# Minimum optical phonon frequency, Young's modulus, Poisson's ratio and transverse speed of sound for a set of crystals of space group Cm that contain bismuth

Calculated values of minimum optical phonon frequency, Young's modulus, Poisson's ratio and transverse speed of sound are reported here for 9 crystals of space group Cm that contain bismuth. All calculations used PET-OMAD-S as implemented in UPET.

| crystal | min. optical phonon at Γ (cm⁻¹) | Young's modulus (GPa) | Poisson's ratio | transverse speed of sound (km/s) |
|---|---|---|---|---|
| InB2Bi2As | 20.5 | 83.5 | 0.30 | 2.0 |
| In5Bi2AsP2 | 28.1 | 52.2 | 0.31 | 1.8 |
| Ga2InBi2As | 29.8 | 49.2 | 0.31 | 1.7 |
| Bi3SbTe3Se3 | 33.2 | 43.5 | 0.26 | 1.5 |
| Al2InBi2As | 33.7 | 53.1 | 0.30 | 1.8 |
| Cu5AuSn4Bi2 | 35.7 | 79.3 | 0.34 | 1.7 |
| BiSb3Te4S2 | 39.3 | 38.5 | 0.25 | 1.5 |
| Al2InBiP2 | 52.4 | 74.5 | 0.29 | 2.4 |
| TaNbBi2 | 54.6 | 114.3 | 0.34 | 1.8 |

Young's modulus and minimum optical phonon frequency show no consistent connection in these data.